For 8 films that contain indium, we calculated work function and density of states near the Fermi level with PBEsol, using CP2K. The results are given in the following table. The geometries were taken from an earlier relaxation with PBE.

| crystal | crystal structure | film | work function (eV) | DOS within 0.2 eV of the Fermi level (states/eV per atom) |
|---|---|---|---|---|
| TiNbInC(11-20) | P-6m2 | 6.3 Å | 3.698 | 0.614 |
| Al6GaIn(100) | – | 13 Å, In at the surface | 4.035 | 0.420 |
| InBi(100) | – | 10 Å, Bi at the surface | 4.050 | 0.383 |
| In6Sb5P(10-10) | P-3m1 | 7.3 Å | 4.133 | 0.356 |
| In2BiSb(100) | – | 10 Å, Sb at the surface | 4.159 | 0.343 |
| In4NiAg(100) | I422 | 6.8 Å | 4.220 | 0.486 |
| In2BiAs(100) | – | 10 Å, As at the surface | 4.312 | 0.286 |
| InBP2(11-20) | P3m1 | 5.5 Å | 5.105 | 0.330 |

When the crystals are compared pairwise, the one with the higher density of states near the Fermi level mostly has the smaller work function. Against this trend, In4NiAg(100) has a higher density of states near the Fermi level than InBi(100) (0.486 states/eV per atom versus 0.383 states/eV per atom), and still the work function of In4NiAg(100) is larger: 4.220 eV against 4.050 eV. The highest density of states near the Fermi level in the table belongs to TiNbInC(11-20), at 0.614 states/eV per atom, and the lowest to In2BiAs(100), at 0.286 states/eV per atom.